Crystals that contain niobium compared by minimum optical phonon frequency and refractive index

For this comparison I took 9 crystals that contain niobium and calculated their minimum optical phonon frequency and refractive index with PBEsol, using Quantum ESPRESSO 7.5.

| crystal | min. optical phonon at Γ (cm⁻¹) | long-wavelength refractive index |
|---|---|---|
| NbTlF8 (Amm2) | 22 | 1.7 |
| ScNbF8 (Amm2) | 75 | 1.7 |
| Li3NbS4 (P-43m) | 88 | 1.8 |
| CsNbO3 (P4mm) | 89 | 2.1 |
| Ba2ScNbO6 (Amm2) | 90 | 2.3 |
| Ba2ScNbO6 (Fm-3m) | 96 | 2.3 |
| KBaZrNbO6 (F-43m) | 106 | 2.3 |
| LiNbO3 (R3c) | 148 | 2.3 |
| NbRuBi (half-Heusler) | 163 | 5.0 |

The highest minimum optical phonon frequency in the table belongs to NbRuBi, at 163 cm⁻¹, and the lowest to NbTlF8, at 22 cm⁻¹. Crystals with a higher refractive index mostly turn out to have a higher minimum optical phonon frequency as well.